## Young's modulus and minimum optical phonon frequency of crystals that contain arsenic

Here, 9 crystals that contain arsenic are listed with their Young's modulus and minimum optical phonon frequency. Each value was computed with PET-OMAD-S in UPET 0.3.1.

| crystal | structure | Young's modulus (GPa) | min. optical phonon at Γ (cm⁻¹) |
|---|---|---|---|
| Al7As3P4 | Cm | 100.8 | 74.0 |
| BeCdSi2As4 | I-4 | 100.2 | 71.1 |
| Al2AsP | Cm | 99.1 | 71.0 |
| GaAlAs2 | I-42d | 93.0 | 77.3 |
| AlGa2As3 | I-4m2 | 92.7 | 69.8 |
| Al2In4AsP5 | Pm | 82.8 | 47.6 |
| MgSiAs2 | Pna2_1 | 67.0 | 53.5 |
| GaIn4SbAs4 | I-4m2 | 62.5 | 35.5 |
| MgSiAs2 | I-42d | 61.9 | 66.2 |

Al7As3P4 has a Young's modulus of 100.8 GPa. This is the highest Young's modulus in the table. MgSiAs2 (I-42d) has the lowest Young's modulus, at 61.9 GPa. Crystals with a higher minimum optical phonon frequency tend to have a higher Young's modulus as well. This is a general trend and not a strict rule. The trend does not hold for GaAlAs2 and BeCdSi2As4. GaAlAs2 has a minimum optical phonon frequency of 77.3 cm⁻¹, while BeCdSi2As4 has 71.1 cm⁻¹. However, GaAlAs2 has a Young's modulus of 93.0 GPa, which is lower than the 100.2 GPa of BeCdSi2As4. Of the crystals in the table, 5 contain aluminium. Their mean Young's modulus is 93.7 GPa. The mean Young's modulus of all others is 72.9 GPa.

Calculations of this kind do not show whether all of these crystals can be made. Some of them exist only on paper.